The following table holds the distance to the site's neighbours and change in volume per atom of 16 point defects in crystals that contain copper. All values come from calculations with PBE in VASP.

| crystal | crystal structure | defect | mean distance to neighbours (Å) | change in volume (%) |
|---|---|---|---|---|
| SrCu2Sb2 | P4/nmm | 12.5% Au | 2.865 | 2.1 |
| Ga2CuAgSe4 | I-4 | Cd-doped, cell of 32 atoms | 2.687 | 1.8 |
| Cu2ZnSnS4 | I-42m | Bi-doped, cell of 32 atoms | 2.652 | 1.4 |
| Cu2ZnSnSe4 | I-4 | Ag-doped, cell of 32 atoms | 2.619 | 1.5 |
| SrCuSb | P6_3/mmc | Se-doped, cell of 24 atoms | 2.610 | -1.3 |
| CuTe2 | Pa-3 | Co-doped, cell of 24 atoms | 2.590 | -1.9 |
| Ti2CuS4 | spinel | 12.5% Cl | 2.582 | 1.5 |
| GaInCu2O4 | Pnnm | 6.25% Cl | 2.557 | 3.7 |
| In2Cu2Se3S | C2 | 16.7% As | 2.500 | -0.3 |
| LaCuSO | Cmme | 25% Mg, +0.5% biaxial strain in the (110) plane | 2.456 | 2.6 |
| CuSbS2 | Pnma | 12.5% Zn | 2.365 | 0.9 |
| CuAgS | Pnma | 25% Mn | 2.323 | 6.4 |
| AlCuSi2N4 | I-4 | In-doped, cell of 32 atoms | 2.119 | 2.9 |
| Li2CuO2 | Immm | 25% F | 2.078 | 4.9 |
| NaCuO2 | C2/m | Ag-doped, cell of 24 atoms | 2.005 | 2.3 |
| InCu3O2 | P2 | 25% N | 1.854 | -3.8 |

In this table the change in volume per atom and the distance to the site's neighbours show no clear relation. Averaging over the 5 crystals that contain oxygen, we obtain a distance to the site's neighbours of 2.190 Å. The remaining crystals average 2.537 Å. Among the crystals, SrCu2Sb2 with 12.5% Au reaches the largest distance to the site's neighbours with 2.865 Å, while InCu3O2 with 25% N shows the smallest distance to the site's neighbours with 1.854 Å.